**Values of elastic constant C44, volume per atom, transverse speed of sound and maximum zone-centre phonon frequency without LO shift in crystals that contain titanium**

Calculations with PET-OMat-S, run in UPET 0.3.1, provide the elastic constant C44, volume per atom, transverse speed of sound and maximum zone-centre phonon frequency without LO shift of the 10 crystals that contain titanium below.

\begin{tabular}{lrrrr}
\hline
crystal & C44 (GPa) & volume per atom (Å³) & transverse speed of sound (km/s) & max. phonon at Γ, no LO shift (cm⁻¹) \\
\hline
Ti2Ni (antifluorite) & 5 & 16.64 & 1.429 & 242 \\
CaTiCuH6 (F-43m) & 26 & 10.98 & 3.031 & 1574 \\
Ti2GaMo (P4/mmm) & 54 & 15.93 & 2.912 & 289 \\
Ti2AlCo (P4/mmm) & 55 & 14.74 & 2.789 & 292 \\
HfTi2MnO6 (R3) & 64 & 11.49 & 3.237 & 562 \\
TiTaN (P3m1) & 86 & 12.96 & 3.139 & 546 \\
Ti3CdC (Pm-3m) & 88 & 15.28 & 4.098 & 643 \\
K2TiWO6 (P4/mmm) & 95 & 12.61 & 4.474 & 776 \\
Ti3Nb3SiGe2 (P-62m) & 101 & 16.40 & 3.558 & 462 \\
TiTaCrN3 (P-3m1) & 147 & 9.71 & 3.549 & 561 \\
\hline
\end{tabular}

The volume per atom and the maximum zone-centre phonon frequency without LO shift mostly run in opposite directions: a larger volume per atom usually comes with a lower maximum zone-centre phonon frequency without LO shift. Against the trend, the maximum zone-centre phonon frequency without LO shift of K2TiWO6 is higher than that of TiTaCrN3, 776 cm⁻¹ against 561 cm⁻¹, although its volume per atom is larger, 12.61 Å³ against 9.71 Å³. Another exception appears with TiTaN and Ti3CdC. Although Ti3CdC has the larger volume per atom, 15.28 Å³ compared with 12.96 Å³ for TiTaN, its maximum zone-centre phonon frequency without LO shift of 643 cm⁻¹ is higher than that of TiTaN, which is 546 cm⁻¹. At 1574 cm⁻¹, the maximum zone-centre phonon frequency without LO shift of CaTiCuH6 is the highest in the table. The lowest maximum zone-centre phonon frequency without LO shift belongs to Ti2Ni, with 242 cm⁻¹.